## Net spin moment per atom, degree of spin polarisation near the Fermi level and density of states near the Fermi level in crystals that contain ruthenium, calculated values

The table holds 12 crystals that contain ruthenium. It lists their net spin moment per atom, degree of spin polarisation near the Fermi level and density of states near the Fermi level. Quantum ESPRESSO 7.5 was used to compute these with PBE. The mean atomic mass is a property of the formula. The calculations do not produce it.

| crystal | mean atomic mass (u) | net moment per atom (μB) | degree of spin polarisation (%) | DOS within 0.2 eV of the Fermi level (states/eV per atom) |
|---|---|---|---|---|
| CoNiRu (P3m1) | 73 | 0.715 | 18.89 | 1.42 |
| Co5Ru (P2/m) | 66 | 1.470 | 51.81 | 1.30 |
| CoNiPdRu (Pmmm) | 81 | 1.097 | 21.90 | 1.22 |
| Mn2Ru3 (Immm) | 83 | 0.669 | 5.16 | 1.15 |
| MnPd2Ru (Pmmm) | 92 | 0.902 | 4.16 | 1.11 |
| Tl3RuF6 (Fm-3m) | 83 | 0.100 | 100.00 | 0.75 |
| Fe2RuSbO6 (R3) | 43 | 0.098 | 60.55 | 0.52 |
| Cu6PdRuN2 (P4/mmm) | 62 | 0.170 | 65.86 | 0.49 |
| Al4CoNi2Ru (R-3m) | 48 | 0.148 | 8.99 | 0.48 |
| La2AlRuO6 (R-3) | 50 | 0.100 | 93.12 | 0.47 |
| Ca2NbRuO6 (I4/m) | 37 | 0.100 | 93.11 | 0.37 |
| CoNiRu2Si4 (Pm) | 54 | 0.036 | 1.98 | 0.32 |

The net spin moment per atom ranges from 0.036 μB to 1.470 μB. The low end is CoNiRu2Si4. The high end is Co5Ru. The density of states near the Fermi level mostly grows with the net spin moment per atom. A few crystals may break this pattern.

An exception: CoNiPdRu has a net spin moment per atom of 1.097 μB, above the 0.715 μB of CoNiRu. Its density of states near the Fermi level, 1.22 states/eV per atom, is lower than the 1.42 states/eV per atom of CoNiRu. Cu6PdRuN2 and Tl3RuF6 likewise go against the tendency. The net spin moment per atom of Cu6PdRuN2 (0.170 μB) is larger than that of Tl3RuF6 (0.100 μB). Even so, the density of states near the Fermi level of Cu6PdRuN2 (0.49 states/eV per atom) is lower than that of Tl3RuF6 (0.75 states/eV per atom). Split the table by whether the crystals contain oxygen. The 3 that do have a mean net spin moment per atom of 0.099 μB. The rest have 0.590 μB.